Crystals of space group Pmm2 that contain nickel: volumes per atom

Below are 8 crystals of space group Pmm2 that contain nickel with their volumes per atom. The values come from MACE-MPA-0 calculations in MACE. The mean atomic mass needs no calculation beyond the formula itself.

| crystal | volume per atom (Å³) | mean atomic mass (u) |
|---|---|---|
| Fe3Ni5 | 11.36 | 57.62 |
| Co6NiPd | 11.54 | 64.84 |
| FeCo3Ni3Pt | 11.84 | 75.48 |
| TaVNi6 | 11.84 | 73.01 |
| FeCoNiPt | 12.62 | 92.14 |
| HfFeCoNi | 13.85 | 87.99 |
| ZnCdFeNi | 14.52 | 73.08 |
| Nb3Co2Ni2Si5 | 14.76 | 54.53 |

The volume per atom ranges from 11.36 Å³ for Fe3Ni5 to 14.76 Å³ for Nb3Co2Ni2Si5. The mean atomic mass does not follow the volume per atom in any evident way in these data.

Calculations of this kind do not show whether all of these crystals can be made, and some exist only on paper.